# Results for crystals of space group P6_3/mmc that contain indium: band gaps

The table lists band gaps for 8 crystals of space group P6_3/mmc that contain indium, calculated with HSE06 in VASP. All structures were relaxed with r2SCAN before these calculations. The atomic mass column needs no calculation. Each value derives from the formula.

| crystal | mean atomic mass (u) | band gap (eV) |
|---|---|---|
| Hf2InC | 120.95 | 0.000 |
| In | 114.82 | 0.000 |
| SrInSn | 107.05 | 0.000 |
| SrIn2As2 | 93.42 | 0.167 |
| TaInS2 | 89.97 | 0.000 |
| GaInS3 | 56.14 | 0.895 |
| ScInO3 | 41.55 | 3.548 |
| Al11InO17 | 23.57 | 4.766 |

As a rule, where the mean atomic mass is higher, the band gap is smaller. Compare SrIn2As2 with TaInS2: the mean atomic mass of SrIn2As2 is higher at 93.42 u (against 89.97 u), but its band gap of 0.167 eV is larger than the 0.000 eV of TaInS2.